## Table of minimum direct gaps for crystals that contain phosphorus

Calculations with PBE in CP2K 2026.2 were carried out for 6 crystals that contain phosphorus, and the resulting minimum direct gaps are collected below. The mean atomic mass is not a result of the calculations but follows from the formula.

| crystal | structure | minimum direct gap (eV) | mean atomic mass (u) |
|---|---|---|---|
| Al6As5P | P3m1 | 1.6 | 47 |
| Ga2In2AsP3 | Cm | 0.3 | 67 |
| Al2Ga3P5 | R3m | 1.7 | 42 |
| Al2In4AsP5 | Pm | 0.8 | 62 |
| Ag3PO4 | C2/c | 0.9 | 52 |
| Cd3Cu2P10 | R3m | 1.1 | 52 |

A higher mean atomic mass mostly goes with a smaller minimum direct gap. Averaged over the 3 crystals that contain aluminium, the minimum direct gap is 1.4 eV. For the remaining crystals the average is 0.8 eV.